Table of band gap and mean nearest-neighbour distance for crystals that contain calcium

For 18 crystals that contain calcium, the table gives the band gap and mean nearest-neighbour distance as we calculate them with SCAN, using VASP. The column of mean atomic masses needs no calculation, since the formula fixes it.

| crystal | structure | band gap (eV) | mean nearest-neighbour distance (Å) | mean atomic mass (u) |
|---|---|---|---|---|
| CaSn3 | Cu3Au type | 0.000 | 3.3371 | 99.05 |
| Ca2BiI | P3m1 | 1.696 | 3.1354 | 104.01 |
| Ca4Te3S | Pm-3m | 2.095 | 3.1149 | 71.90 |
| Ca2TeS | P4/mmm | 2.193 | 3.0346 | 59.95 |
| BaCaAsI | Pmm2 | 0.851 | 2.9802 | 94.81 |
| Ca3PbSe4 | Pmmm | 2.116 | 2.9725 | 80.41 |
| CaCl2 | fluorite | 5.353 | 2.8924 | 36.99 |
| CaBr2 | rutile | 4.999 | 2.8882 | 66.63 |
| CaPd2 | cubic Laves | 0.000 | 2.8547 | 84.31 |
| Ca3PCl3 | Pm-3m | 2.178 | 2.8337 | 36.79 |
| CaMg2S3 | P-3m1 | 3.283 | 2.6481 | 30.81 |
| CaPd2Ge2 | I4/mmm | 0.000 | 2.6442 | 79.64 |
| CaSi2 | I4/mmm | 0.000 | 2.4338 | 32.08 |
| CaCo2S4 | spinel | 1.498 | 2.3582 | 40.88 |
| CaSnO3 | cubic perovskite | 2.564 | 2.1725 | 41.36 |
| Ba2CaMoO6 | Fm-3m | 2.465 | 2.1681 | 50.67 |
| BaCaZr2O6 | Amm2 | 3.898 | 2.1593 | 45.59 |
| Ca2MgNi3H9 | P-3m1 | 0.000 | 1.8443 | 19.31 |

CaSn3 has the largest mean nearest-neighbour distance in the table, 3.3371 Å, and Ca2MgNi3H9 has the smallest mean nearest-neighbour distance, 1.8443 Å. In most cases, a higher mean atomic mass goes with a larger mean nearest-neighbour distance. The tendency does not hold for BaCaZr2O6 and CaMg2S3. Although BaCaZr2O6 has the higher mean atomic mass of the two, 45.59 u against 30.81 u, its mean nearest-neighbour distance of 2.1593 Å is smaller than the 2.6481 Å of CaMg2S3.